# Calculated values: work function and density of states near the Fermi level of films that contain nitrogen

In the following table, 11 films that contain nitrogen are compared by their work function and density of states near the Fermi level, as calculated with WC in SIESTA. For the relaxation of the structures, which was done first, PBE was used.

\begin{tabular}{lrrrr}
\hline
crystal & crystal structure & film & work function (eV) & DOS within 0.2 eV of the Fermi level (states/eV per atom) \\
\hline
NbVN2(11-20) & P3m1 & 9.3 Å & 3.7 & 0.752 \\
TiNb3C2N2(11-20) & P-6m2 & 7.6 Å & 3.6 & 0.733 \\
VWN2(10-10) & P-3m1 & 4.9 Å & 4.6 & 0.618 \\
ZrHfN2(11-20) & P-6m2 & 7.9 Å & 3.2 & 0.537 \\
Zr2HfN3(10-10) & P-3m1 & 8.4 Å & 3.3 & 0.491 \\
Ti2CN(11-20) & R-3m & 4.5 Å & 3.6 & 0.413 \\
TiNbCN(110) & P4/mmm & 8.8 Å & 3.3 & 0.399 \\
Ta2Nb3N5(010) & Amm2 & 14.8 Å & 4.2 & 0.347 \\
ZrHf2CN2(010) & Imm2 & 6.9 Å & 2.5 & 0.279 \\
Hf2TiCN2(010) & Imm2 & 9.0 Å & 2.7 & 0.263 \\
Zr2HfCN2(010) & Immm & 6.9 Å & 2.5 & 0.231 \\
\hline
\end{tabular}

As a rule, though with some exceptions, the density of states near the Fermi level is higher for crystals whose work function is larger. Compared with ZrHfN2(11-20), Ta2Nb3N5(010) has a larger work function (4.2 eV versus 3.2 eV) but a lower density of states near the Fermi level (0.347 states/eV per atom versus 0.537 states/eV per atom), contrary to the general pattern. Of the crystals listed, NbVN2(11-20) has the highest density of states near the Fermi level, at 0.752 states/eV per atom, and Zr2HfCN2(010) has the lowest, at 0.231 states/eV per atom.